### Computed density, volume per atom and band gap for a set of crystals that contain oxygen

The following table holds results for 8 crystals that contain oxygen, namely their density, volume per atom and band gap. These were computed with PBE in VASP. No calculation is involved in the mean atomic mass, which is obtained from the formula.

```
crystal             density (g/cm³)  volume per atom (Å³)  mean atomic mass (u)  band gap (eV)
Y2HfO5 (Cmcm)                  5.78                15.673                    55          4.299
HfCO4 (Cc)                     4.79                14.720                    42          4.317
W3SeO12 (Pmmm)                 6.35                13.440                    51          0.000
Zn2GaIn3O8 (R-3m)              6.31                12.656                    48          1.276
Na2NbSbO6 (P4/mmm)             4.76                12.440                    36          0.794
MgZnGe2O4 (Cmmm)               5.15                12.042                    37          0.000
TiO (Pm-3m)                    4.68                11.335                    32          0.000
Li2O3 (C2/m)                   2.14                 9.604                    12          0.000
```

Of the crystals in the table, W3SeO12 has the highest density, at 6.35 g/cm³, and Li2O3 has the lowest, at 2.14 g/cm³. The mean atomic mass mostly follows the density, so that a higher density tends to come with a higher mean atomic mass. One exception is W3SeO12 compared with Y2HfO5: its density is higher, 6.35 g/cm³ against 5.78 g/cm³, but its mean atomic mass of 51 u is lower than the 55 u of Y2HfO5. That Y2HfO5 is less dense than W3SeO12 while having heavier atoms follows from the space they occupy. The volume per atom is 15.673 Å³ for Y2HfO5 and 13.440 Å³ for W3SeO12, and because density is mean atomic mass over volume per atom, the larger volume makes Y2HfO5 the less dense one.